For 9 crystals that contain cadmium we have calculated the minimum direct gaps with G0W0@PBE, using VASP, and the results are collected in the following table. The geometry of each crystal comes from an earlier relaxation with PBE, which is a different method from the one used here. The mean atomic mass needs no calculation of this kind, since the formula determines it.

\begin{tabular}{lrr}
\hline
crystal & minimum direct gap (eV) & mean atomic mass (u) \\
\hline
RbCdF3 (cubic perovskite) & 7.4 & 51 \\
RbCdCl3 (cubic perovskite) & 4.3 & 61 \\
CdHClO (P6\_3mc) & 4.3 & 41 \\
CdAs2O6 (P-31m) & 4.0 & 40 \\
CdHF (half-Heusler) & 3.4 & 44 \\
Zn2Cd2SeS3 (P3m1) & 1.9 & 66 \\
ZnCdSe2 (P-4m2) & 1.4 & 84 \\
ZnCdTeSe (P3m1) & 1.3 & 96 \\
BeCdHgTe3 (P3m1) & 0.9 & 117 \\
\hline
\end{tabular}

On the whole, the mean atomic mass is lower where the minimum direct gap is larger. This is a tendency, not a strict law. Compare RbCdF3 with CdAs2O6. The minimum direct gap is 7.4 eV for RbCdF3 and 4.0 eV for CdAs2O6, so that of RbCdF3 is larger. Even so, the mean atomic mass of RbCdF3, 51 u, is higher than that of CdAs2O6, 40 u. If we separate the 3 crystals that contain selenium from the rest, the mean minimum direct gap is 1.5 eV in the first group and 4.0 eV in the second. Of all the crystals in the table, RbCdF3 has the largest minimum direct gap, 7.4 eV, and BeCdHgTe3 the smallest, 0.9 eV.